Calculations with MACE-MPA-0 in MACE gave the maximum zone-centre phonon frequency without LO shift and density listed here for 12 crystals of four elements.

| crystal | structure | max. phonon at Γ, no LO shift (cm⁻¹) | density (g/cm³) |
|---|---|---|---|
| Pb6TeSe4S | P-6m2 | 189 | 6.31 |
| ZnCdFeNi | Pmm2 | 224 | 8.36 |
| TaVRuW | F-43m | 251 | 13.96 |
| CoPbSO | Cmcm | 323 | 7.23 |
| GaInAsP | R3m | 328 | 4.78 |
| Li4Mg2SiSn | Cmm2 | 397 | 2.63 |
| K2NaFeF6 | Fm-3m | 474 | 2.92 |
| TiNbCN | P4/mmm | 531 | 6.62 |
| Sr2MnTeO6 | I4/m | 682 | 5.53 |
| HfSn2Pb3O9 | Cmmm | 746 | 9.26 |
| Ta6MnCoC8 | C2/m | 881 | 13.05 |
| Li2TiWO6 | R3 | 889 | 5.38 |

The maximum zone-centre phonon frequency without LO shift and the density show no clear relation in this table. Ta6MnCoC8 and Li2TiWO6 show that a similar maximum zone-centre phonon frequency without LO shift need not mean a similar density. The maximum zone-centre phonon frequencies without LO shift are 881 cm⁻¹ and 889 cm⁻¹, the densities 13.05 g/cm³ and 5.38 g/cm³. The highest density in the table belongs to TaVRuW, at 13.96 g/cm³, and the lowest to Li4Mg2SiSn, at 2.63 g/cm³.